For 11 crystals that contain hafnium, density and density of states near the Fermi level were computed at the PBEsol level using GPAW and are summarized in the table.

```
crystal     structure  density (g/cm³)  DOS within 0.2 eV of the Fermi level (states/eV per atom)
Ba2Hf2P3F3      P-6m2            5.919                                                      0.284
HfSiGe           F222            9.343                                                      0.316
HfTiSi2Ge2       F222            7.555                                                      0.338
ZrHfSe4          R-3m            7.704                                                      0.355
HfSiC2           Pmm2            7.791                                                      0.373
Hf4CN           I-4m2           12.970                                                      0.391
HfVSi          P4/nmm            9.109                                                      0.454
HfNi2Sn       Heusler           11.560                                                      0.528
HfRu2N3         P-3m1           11.694                                                      0.608
Hf2Zn          I4/mmm           12.242                                                      0.736
LuZrHf2          Pmm2           11.292                                                      0.782
```

Among the listed crystals, density is highest for Hf4CN (12.970 g/cm³) and lowest for Ba2Hf2P3F3 (5.919 g/cm³). A higher density of states near the Fermi level is mostly accompanied by a higher density.

Compared with Hf4CN, LuZrHf2 has a higher density of states near the Fermi level (0.782 states/eV per atom against 0.391 states/eV per atom), while its density is lower (11.292 g/cm³ against 12.970 g/cm³). The density averages 8.450 g/cm³ over the 4 entries that contain silicon and 10.483 g/cm³ over all other entries.